# Calculated density, mean nearest-neighbour distance and Fermi velocity of crystals of space group P4/nmm

In this round I calculated density, mean nearest-neighbour distance and Fermi velocity for 7 crystals of space group P4/nmm using VASP with PBE, and I list the values here. Mean atomic masses follow from the formulas alone. They are not output of the calculations.

| crystal | density (g/cm³) | mean nearest-neighbour distance (Å) | mean Fermi velocity (×10⁵ m/s) | mean atomic mass (u) |
|---|---|---|---|---|
| TiS | 4.0 | 2.4686 | 2.53 | 39.96 |
| FeNi | 8.4 | 2.4866 | 3.09 | 57.27 |
| AgMo | 9.9 | 2.7063 | 3.89 | 101.91 |
| ZrCd | 7.6 | 3.1164 | 4.01 | 101.82 |
| TiAg | 7.4 | 2.8508 | 4.01 | 77.87 |
| VN | 6.2 | 2.0440 | 4.48 | 32.47 |
| AlCu | 5.4 | 2.5625 | 8.93 | 45.26 |

I see a general tendency for a higher mean atomic mass to go with a larger mean nearest-neighbour distance. I note an exception in FeNi compared with AlCu: its mean atomic mass is higher (57.27 u versus 45.26 u), while its mean nearest-neighbour distance is smaller (2.4866 Å versus 2.5625 Å). ZrCd comes out with the largest mean nearest-neighbour distance in the table, 3.1164 Å, while the smallest mean nearest-neighbour distance, 2.0440 Å, belongs to VN.